**Summary of maximum atomic spin moment and maximum gap near the Fermi level for point defects in crystals that contain magnesium**

Below are 15 point defects in crystals that contain magnesium. Their maximum atomic spin moment and maximum gap near the Fermi level were calculated using PBEsol as implemented in VASP 6.6.1.

| crystal | crystal structure | defect | max. spin moment of an atom (μB) | max. gap near the Fermi level (eV) |
|---|---|---|---|---|
| K2MgH4 | I4/mmm | 12.5% O, +3.6% biaxial strain in the (001) plane | 0.15 | 3.2 |
| Mg2SiSnN4 | I-4 | Mg-on-Si antisite, cell of 40 atoms | 0.22 | 1.9 |
| MgNiO2 | R-3m | O interstitial, cell of 29 atoms | 1.52 | 0.6 |
| MgZn3O4 | Pm | Cu-doped, cell of 32 atoms | 0.56 | 0.4 |
| Mg2Ti3O8 | P6_3mc | Mg vacancy (6-fold site), cell of 25 atoms | 0.17 | 2.4 |
| Mg4SiGeO8 | P3m1 | Mg vacancy (site 1 of 2), cell of 27 atoms | 0.30 | 3.8 |
| CaMgO4 | P2_1/c | Mg vacancy, cell of 23 atoms | 0.20 | 3.2 |
| MgZnCd2O4 | Amm2 | Zn vacancy, cell of 31 atoms | 0.32 | 0.5 |
| MgZnGeO4 | Imma | Ge vacancy, cell of 27 atoms | 0.38 | 2.0 |
| Mg3MoN4 | Pmn2_1 | S-doped, cell of 32 atoms | 0.57 | 2.5 |
| MgFeF4 | Cmmm | Mg vacancy, cell of 23 atoms | 3.96 | 0.8 |
| RbKMg2F6 | P4/mmm | F vacancy (site 1 of 3), cell of 29 atoms | 0.04 | 5.0 |
| MgSiO3 | C2/m | 16.7% Sb | 0.25 | 1.3 |
| MgMnTe2 | P3m1 | Mn-on-Mg antisite (site 3 of 3), cell of 36 atoms | 4.31 | 0.2 |
| Mg2OsH6 | Fm-3m | Na-doped, cell of 72 atoms | 0.17 | 3.1 |

The maximum atomic spin moment generally runs against the maximum gap near the Fermi level: where one is larger, the other is usually smaller. One exception is the Mg vacancy in Mg4SiGeO8, whose maximum gap near the Fermi level of 3.8 eV is larger than the 2.4 eV of the Mg vacancy in Mg2Ti3O8, whilst its maximum atomic spin moment, 0.30 μB, is larger than 0.17 μB.

At the top end, the F vacancy in RbKMg2F6 reaches a maximum gap near the Fermi level of 5.0 eV, and at the bottom end the Mn-on-Mg antisite in MgMnTe2 has 0.2 eV. The mean maximum gap near the Fermi level is 1.0 eV for the 3 crystals that contain zinc and 2.3 eV for the others.